14 crystals of space group Cmmm that contain tungsten listed. Their densities were calculated with SCAN, run in VASP. The mean atomic mass column comes from the formula, not from the calculations.

```json
[
  {"crystal": "TaW", "mean atomic mass (u)": 182.4, "density (g/cm³)": 18.52},
  {"crystal": "AgW", "mean atomic mass (u)": 145.9, "density (g/cm³)": 15.07},
  {"crystal": "WMo", "mean atomic mass (u)": 139.9, "density (g/cm³)": 14.85},
  {"crystal": "NbW", "mean atomic mass (u)": 138.4, "density (g/cm³)": 13.92},
  {"crystal": "VW", "mean atomic mass (u)": 117.4, "density (g/cm³)": 13.62},
  {"crystal": "TiW", "mean atomic mass (u)": 115.9, "density (g/cm³)": 12.30},
  {"crystal": "MgW", "mean atomic mass (u)": 104.1, "density (g/cm³)": 10.52},
  {"crystal": "RuWO4", "mean atomic mass (u)": 58.2, "density (g/cm³)": 8.92},
  {"crystal": "NbW2MoSi8", "mean atomic mass (u)": 65.1, "density (g/cm³)": 7.95},
  {"crystal": "VW2MoSi8", "mean atomic mass (u)": 61.6, "density (g/cm³)": 7.79},
  {"crystal": "AlWO4", "mean atomic mass (u)": 45.8, "density (g/cm³)": 7.74},
  {"crystal": "TiW2MoSi8", "mean atomic mass (u)": 61.3, "density (g/cm³)": 7.57},
  {"crystal": "AlWSe4", "mean atomic mass (u)": 87.8, "density (g/cm³)": 6.56},
  {"crystal": "TiAl6W", "mean atomic mass (u)": 49.2, "density (g/cm³)": 5.44}
]
```

Where the density is higher, the mean atomic mass is mostly higher as well. RuWO4 and AlWSe4 go against this. Density: 8.92 g/cm³ for RuWO4, 6.56 g/cm³ for AlWSe4. Mean atomic mass: 58.2 u for RuWO4, 87.8 u for AlWSe4. So RuWO4 has the higher density but the lower mean atomic mass. The atoms of AlWSe4 take up more room than those of RuWO4: 22.22 Å³ against 10.82 Å³ per atom. That is why AlWSe4 is less dense even with heavier atoms. Density is mean atomic mass over volume per atom. Density runs from 5.44 g/cm³ for TiAl6W up to 18.52 g/cm³ for TaW.